Here we look at 11 films that contain cadmium. Their ionisation energy, minimum direct gap, surface energy and electron affinity, given in the table, come from calculations with r2SCAN carried out in GPAW 26.7.0.

| crystal | crystal structure | film | ionisation energy (eV) | minimum direct gap (eV) | surface energy (J/m²) | electron affinity (eV) |
|---|---|---|---|---|---|---|
| CdGeAs2(110) | I-42d | 8.6 Å | 5.22 | 1.024 | 0.6 | 4.4 |
| Cd3Se2S(010) | Cmc2_1 | 11.0 Å | 6.03 | 1.633 | 0.4 | 4.4 |
| Cd3SeS2(110) | Cmc2_1 | 12.6 Å | 6.25 | 1.934 | 0.4 | 4.3 |
| MgCd2S3(010) | Imm2 | 18.4 Å | 6.53 | 2.352 | 0.5 | 4.2 |
| CdBiS2Br(100) | C2/m | 6.6 Å | 5.23 | 1.143 | 0.4 | 4.1 |
| Cd2TeSe(010) | Pmn2_1 | 8.9 Å | 5.72 | 1.689 | 0.3 | 4.0 |
| ZnCdSe2(11-20) | P3m1 | 10.3 Å | 5.98 | 2.014 | 0.3 | 4.0 |
| Cd2PCl(11-20) | R3m | 10.8 Å | 5.09 | 1.153 | 0.2 | 3.9 |
| Cd2TeS(11-20) | R3m | 6.5 Å | 5.75 | 1.887 | 0.3 | 3.9 |
| CdHg2Te3(11-20) | P3m1 | 4.6 Å | 5.35 | 1.806 | 0.2 | 3.5 |
| MgCdTe2(11-20) | R3m | 4.6 Å | 5.94 | 2.858 | 0.3 | 3.1 |

The 4 crystals that contain tellurium have a mean electron affinity of 3.6 eV, while the others average 4.2 eV. The electron affinity and the surface energy tend to rise together: where the electron affinity is larger, the surface energy is usually higher too. A case that runs against it is Cd2PCl(11-20), whose electron affinity of 3.9 eV exceeds the 3.1 eV of MgCdTe2(11-20), while its surface energy of 0.2 J/m² is lower than the value for MgCdTe2(11-20), 0.3 J/m². Once more the tendency fails for Cd3Se2S(010) and MgCd2S3(010). Of the two, Cd3Se2S(010) shows the larger electron affinity, 4.4 eV against 4.2 eV, but Cd3Se2S(010)'s surface energy of 0.4 J/m² is lower than the value of 0.5 J/m² obtained for MgCd2S3(010).